### Crystals that contain cobalt: calculated densities

This table collects MACE-MPA-0 results for the densities of 9 crystals that contain cobalt. I performed the calculations with MACE. The mean atomic mass is taken from the formula of each crystal and does not come from the computations.

| crystal | structure | mean atomic mass (u) | density (g/cm³) |
|---|---|---|---|
| CoCuAgIr | P3m1 | 105.6 | 12.453 |
| TaNbCo4 | P-3m1 | 84.9 | 11.011 |
| Co7W | Pmm2 | 74.5 | 10.869 |
| TiV3Co8Sn4 | Pm-3m | 71.7 | 8.770 |
| HfTi2Co3SiGe2 | Pm | 69.4 | 8.207 |
| Fe2Co3Ni6Ru | Cm | 61.8 | 9.026 |
| Nd2CoO4 | I4/mmm | 58.8 | 7.395 |
| Al4Co2RhRu | Pmm2 | 53.7 | 7.060 |
| FeCoSi4 | Imma | 37.9 | 4.835 |

A higher mean atomic mass mostly goes along with a higher density in this set. An exception is found for TiV3Co8Sn4 and Fe2Co3Ni6Ru: the mean atomic mass of TiV3Co8Sn4 is higher (71.7 u against 61.8 u), yet its density is lower (8.770 g/cm³ against 9.026 g/cm³). Of all entries, CoCuAgIr has the highest density (12.453 g/cm³) and FeCoSi4 the lowest (4.835 g/cm³).